## Data on crystals that contain zirconium: bulk modulus, volume per atom and shear modulus

Calculations with PET-MAD-S 1.6 in UPET provided the bulk modulus, volume per atom and shear modulus for the 12 crystals that contain zirconium in the following table. The column of mean atomic mass derives from the chemical formula rather than from the calculations.

```json
[
  {"crystal": "ZrAg (R-3m)", "bulk modulus (GPa)": 68.8, "mean atomic mass (u)": 99.5, "volume per atom (Å³)": 20.416, "shear modulus (GPa)": 12.14},
  {"crystal": "ZrCdAu6Se6 (R3)", "bulk modulus (GPa)": 30.7, "mean atomic mass (u)": 132.8, "volume per atom (Å³)": 25.370, "shear modulus (GPa)": 15.01},
  {"crystal": "ZrSnSe4 (Imma)", "bulk modulus (GPa)": 36.8, "mean atomic mass (u)": 87.6, "volume per atom (Å³)": 27.029, "shear modulus (GPa)": 21.34},
  {"crystal": "ZrHfPdSi (Pm)", "bulk modulus (GPa)": 141.8, "mean atomic mass (u)": 101.1, "volume per atom (Å³)": 18.245, "shear modulus (GPa)": 43.14},
  {"crystal": "Zr3TeS2 (R32)", "bulk modulus (GPa)": 118.6, "mean atomic mass (u)": 77.6, "volume per atom (Å³)": 20.177, "shear modulus (GPa)": 77.27},
  {"crystal": "ZrHfW2Mo2 (Imm2)", "bulk modulus (GPa)": 173.0, "mean atomic mass (u)": 138.2, "volume per atom (Å³)": 18.191, "shear modulus (GPa)": 81.96},
  {"crystal": "ZrTiSi2 (Pmn2_1)", "bulk modulus (GPa)": 132.1, "mean atomic mass (u)": 48.8, "volume per atom (Å³)": 16.267, "shear modulus (GPa)": 91.01},
  {"crystal": "Zr4Ti2NbMoSi8 (Cm)", "bulk modulus (GPa)": 151.4, "mean atomic mass (u)": 54.6, "volume per atom (Å³)": 16.104, "shear modulus (GPa)": 96.74},
  {"crystal": "ZrHfN2 (P4mm)", "bulk modulus (GPa)": 217.7, "mean atomic mass (u)": 74.4, "volume per atom (Å³)": 11.897, "shear modulus (GPa)": 133.44},
  {"crystal": "Zr2HfV2N5 (R-3m)", "bulk modulus (GPa)": 247.4, "mean atomic mass (u)": 53.3, "volume per atom (Å³)": 10.655, "shear modulus (GPa)": 137.27},
  {"crystal": "ZrAlN2 (R-3m)", "bulk modulus (GPa)": 239.1, "mean atomic mass (u)": 36.6, "volume per atom (Å³)": 10.268, "shear modulus (GPa)": 146.23},
  {"crystal": "ZrHfNb2N4 (Pmm2)", "bulk modulus (GPa)": 239.9, "mean atomic mass (u)": 63.9, "volume per atom (Å³)": 11.190, "shear modulus (GPa)": 177.82}
]
```

The shear modulus ranges from 12.14 GPa for ZrAg to 177.82 GPa for ZrHfNb2N4. Crystals with a larger volume per atom mostly have a lower shear modulus. This does not hold for ZrSnSe4 and ZrAg. The volume per atom of ZrSnSe4 is larger (27.029 Å³ against 20.416 Å³), while its shear modulus is higher (21.34 GPa against 12.14 GPa). Taking only the 4 crystals that contain nitrogen, the mean shear modulus comes to 148.69 GPa. The remaining crystals give 54.83 GPa. A calculated result does not mean that a crystal can be made. Some entries here exist only on paper.